## Calculated change in volume per atom, distance to the site's neighbours and density of states near the Fermi level for a set of point defects in crystals that contain palladium

For 8 point defects in crystals that contain palladium, change in volume per atom, distance to the site's neighbours and density of states near the Fermi level were calculated with PBEsol in the unnamed plane-wave code and are tabulated below.

```
crystal     crystal structure                      defect  change in volume (%)  mean distance to neighbours (Å)  DOS within 0.4 eV of the Fermi level (states/eV per atom)
Pd2Si                   P-62m                    16.7% Ge                   1.1                            2.625                                                       0.22
NiCuPd4Sn2               Pmmm  Ag-doped, cell of 32 atoms                   1.6                            2.786                                                       0.42
Co2NiPdGe4                 Pm                      25% Cu                   1.3                            2.443                                                       0.36
CoPdO2                   R-3m  Fe-doped, cell of 28 atoms                  -0.5                            1.885                                                       0.38
ThPd                     Pnma  Au-doped, cell of 32 atoms                   0.5                            3.049                                                       0.89
ScInPdPt                F-43m  Ge-doped, cell of 32 atoms                  -0.9                            2.715                                                       0.48
Co3PdSi3Ge                 R3  Pb-doped, cell of 32 atoms                   3.0                            2.754                                                       0.38
NiPd                     C2/m                    8.33% Ag                   2.1                            2.674                                                       1.41
```

The distance to the site's neighbours appears unrelated to the change in volume per atom within this set. The change in volume per atom ranges from -0.9 % for Ge-doped ScInPdPt to 3.0 % for Pb-doped Co3PdSi3Ge.